# Crystals of space group P31m, calculated lattice parameter a, band gap and effective hole mass

The table below gives the lattice parameter a, band gap and effective hole mass of 17 crystals of space group P31m, which I calculated with LDA in CP2K.

```json
[
  {"crystal": "Sc5AlN6", "a (Å)": 6.2258, "band gap (eV)": 0.5, "hole mass (mₑ)": 0.363},
  {"crystal": "AlGa5As6", "a (Å)": 6.8641, "band gap (eV)": 0.6, "hole mass (mₑ)": 0.113},
  {"crystal": "Al4Te2SeS", "a (Å)": 6.6320, "band gap (eV)": 0.7, "hole mass (mₑ)": 0.343},
  {"crystal": "Al6As3P2N", "a (Å)": 6.5197, "band gap (eV)": 0.8, "hole mass (mₑ)": 0.323},
  {"crystal": "ScAl2Ga3As6", "a (Å)": 6.9848, "band gap (eV)": 0.8, "hole mass (mₑ)": 0.266},
  {"crystal": "Si5GeSn3C9", "a (Å)": 5.5866, "band gap (eV)": 0.9, "hole mass (mₑ)": 0.498},
  {"crystal": "Al3Ga3Sb2As3P", "a (Å)": 7.0023, "band gap (eV)": 0.9, "hole mass (mₑ)": 0.183},
  {"crystal": "MgZn2Cd3Te6", "a (Å)": 7.7057, "band gap (eV)": 1.1, "hole mass (mₑ)": 0.220},
  {"crystal": "AlGa5P6", "a (Å)": 6.5995, "band gap (eV)": 1.4, "hole mass (mₑ)": 0.274},
  {"crystal": "Al3Ga2InP6", "a (Å)": 6.7030, "band gap (eV)": 1.4, "hole mass (mₑ)": 0.299},
  {"crystal": "Al3GaIn2N6", "a (Å)": 5.6021, "band gap (eV)": 1.6, "hole mass (mₑ)": 0.509},
  {"crystal": "Mg6TeSe5", "a (Å)": 7.3701, "band gap (eV)": 2.2, "hole mass (mₑ)": 0.483},
  {"crystal": "Si5GeC6", "a (Å)": 5.3168, "band gap (eV)": 2.3, "hole mass (mₑ)": 0.715},
  {"crystal": "AlGa5N6", "a (Å)": 5.4579, "band gap (eV)": 2.4, "hole mass (mₑ)": 0.530},
  {"crystal": "Al2InB3N6", "a (Å)": 5.0075, "band gap (eV)": 3.2, "hole mass (mₑ)": 0.912},
  {"crystal": "Al2GaB3N6", "a (Å)": 4.9015, "band gap (eV)": 4.0, "hole mass (mₑ)": 0.873},
  {"crystal": "Al5GaN6", "a (Å)": 5.3566, "band gap (eV)": 4.1, "hole mass (mₑ)": 0.658}
]
```

Where the lattice parameter a is larger, the effective hole mass tends to be smaller. The tendency does not hold for Mg6TeSe5 and AlGa5P6. Although Mg6TeSe5 has the larger lattice parameter a, 7.3701 Å compared with 6.5995 Å, its effective hole mass of 0.483 mₑ is larger than the 0.274 mₑ of AlGa5P6. Of all entries, MgZn2Cd3Te6 shows the largest lattice parameter a (7.7057 Å) and Al2GaB3N6 the smallest (4.9015 Å). With LDA, calculated band gaps usually come out smaller than the measured values.